**Crystals that contain silicon: density and volume per atom**

The table below gives the density and volume per atom of 9 crystals that contain silicon, calculated with rev-vdW-DF2 in CP2K. Unlike the other columns, the mean atomic mass is taken from the formula rather than from the calculations.

```
crystal,structure,mean atomic mass (u),density (g/cm³),volume per atom (Å³)
Si3Ge,P3m1,39.22,3.1,21.15
Si3Ge4C,P3m1,48.35,4.1,19.53
Si4Ge3Sn2C3,P3m1,50.31,4.7,17.70
NbWMoSi6,Fmm2,60.13,7.1,14.05
SiGe3,R-3m,61.49,4.4,23.03
Hf2TaVSi4,Pmmm,87.65,9.1,15.96
CoNiPt2Si2,R3m,93.99,11.3,13.85
OsSi,CsCl type,109.16,14.0,12.91
PtIrSi2,Pmn2_1,110.87,12.4,14.82
```

- The density and the volume per atom tend to move in opposite directions: crystals with a higher density mostly show a smaller volume per atom.
- This does not hold for SiGe3 and Si3Ge. The density of SiGe3 is higher, at 4.4 g/cm³ against 3.1 g/cm³, but its volume per atom is larger, at 23.03 Å³ against 21.15 Å³.
- The higher density of SiGe3 compared with Si3Ge comes from the mass of its atoms. They weigh 61.49 u on average, against 39.22 u, which outweighs the larger volume per atom of SiGe3.